**Maximum shift of a host atom and defect formation energy of hydrogen interstitials in crystals that contain oxygen**

The following 11 hydrogen interstitials in crystals that contain oxygen are listed with their maximum shift of a host atom and defect formation energy, as calculated with r2SCAN in the unnamed program.

| crystal | crystal structure | defect | max. shift of a host atom (Å) | defect formation energy (eV) |
|---|---|---|---|---|
| Sr4SnO6 | R-3c | H interstitial, cell of 45 atoms | 0.26 | 2.08 |
| Zr3GeO8 | Cmmm | H interstitial, cell of 25 atoms | 0.26 | 1.16 |
| YAlIn2O6 | R3 | H interstitial, cell of 41 atoms | 0.18 | 2.14 |
| Ba2ScPbO6 | Fm-3m | H interstitial, cell of 41 atoms | 0.38 | −2.02 |
| CaMo2PbO8 | I-4 | H interstitial, cell of 25 atoms | 0.54 | 1.07 |
| Ca3ZnCu2O6 | P2/m | H interstitial, cell of 25 atoms | 0.73 | 0.33 |
| ZrHfSi2O8 | I-4m2 | H interstitial, cell of 37 atoms | 0.42 | 3.30 |
| K2RuMoO6 | P4/mmm | H interstitial, cell of 31 atoms | 0.14 | −0.19 |
| Ti3NbO8 | Cmmm | H interstitial, cell of 25 atoms | 0.23 | 0.76 |
| Ca3GeO | Imma | H interstitial, cell of 31 atoms | 0.16 | 0.68 |
| SiO2 | rutile | H interstitial, cell of 49 atoms | 0.17 | 6.44 |

No consistent pattern links the defect formation energy to the maximum shift of a host atom in these data.

These are neutral defects, and the stated energies correspond to exchanging atoms with the pure elements.